We calculated the minimum optical phonon frequency, Young's modulus and bulk modulus of 14 crystals that contain germanium with PET-OMAD-S, using UPET, and collected the results in the table below.

```
crystal             min. optical phonon at Γ (cm⁻¹)  Young's modulus (GPa)  bulk modulus (GPa)
VW2Si4Ge2 (C2/m)                             145.41                    354               191.9
TaMoSi2Ge2 (Cm)                              146.11                    298               171.5
Si3Ge2SnC2 (Cmm2)                             63.79                    123               102.3
Si3GeSnC3 (R3m)                               87.89                    198               138.5
La2ZnPtGe2 (P-6m2)                            44.45                    104                80.7
Si8GeC (Imm2)                                 90.79                    143                99.0
Ge6Sn2TeSe7 (Pm)                              51.59                     60                42.4
Ge7Pb5 (P3)                                   22.87                     45                42.6
Pt4SiGe (C2/m)                                43.01                    147               203.3
GeSnS2 (P4/mmm)                             −139.62                     74                68.2
Ge5As3 (Pm-3m)                                13.18                     75                78.2
TaWSi2Ge2 (Cm)                               131.76                    314               179.1
MgGa2GeN4 (I-4)                              194.88                    234               167.5
SrZrAl2Ge2 (Imm2)                             34.77                     79                76.3
```

The highest Young's modulus in the table was found for VW2Si4Ge2, at 354 GPa, and the lowest for Ge7Pb5, at 45 GPa. The Young's modulus tended to rise with the bulk modulus. The comparison of Pt4SiGe with TaMoSi2Ge2 ran counter to this: a bulk modulus of 203.3 GPa against 171.5 GPa came with a Young's modulus of 147 GPa against 298 GPa, so the Young's modulus of Pt4SiGe was lower. A mean Young's modulus of 225 GPa was found for the 7 crystals that contain silicon, and one of 96 GPa for the rest.

In the phonon table, negative frequencies denoted imaginary modes, which indicated that the structure was not stable in this form.